**Results for band gap and electron affinity of films with (001) faces**

This table contains 12 films with (001) faces. Their band gap and electron affinity were computed in VASP with r2SCAN.

```
crystal,crystal structure,film,band gap (eV),electron affinity (eV)
LiScO2(001),P4_12_12,6.6 Å,3.872,1.3
CsI3(001),Pnma,10.1 Å,2.168,4.0
MgSe(001),rock salt,10.9 Å,2.666,3.0
PbSe(001),rock salt,15.4 Å,1.009,3.6
YSc4N5(001),I4/m,4.6 Å,0.977,2.3
CaI2(001),Pnnm,11.4 Å,4.010,2.2
YNbO4(001),P2/c,5.3 Å,4.588,3.0
MgZnO2(001),I4_1/amd,4.3 Å,1.772,2.9
SiGeO4(001),P2/c,7.0 Å,3.560,4.0
SrZrO3(001),Pnma,5.8 Å,3.897,1.7
ZnS(001),P4_2/mnm,3.8 Å,3.737,3.0
Li4PH(001),I4_1/a,9.0 Å,1.831,1.7
```

In this set, the electron affinity and the band gap appear to be unrelated.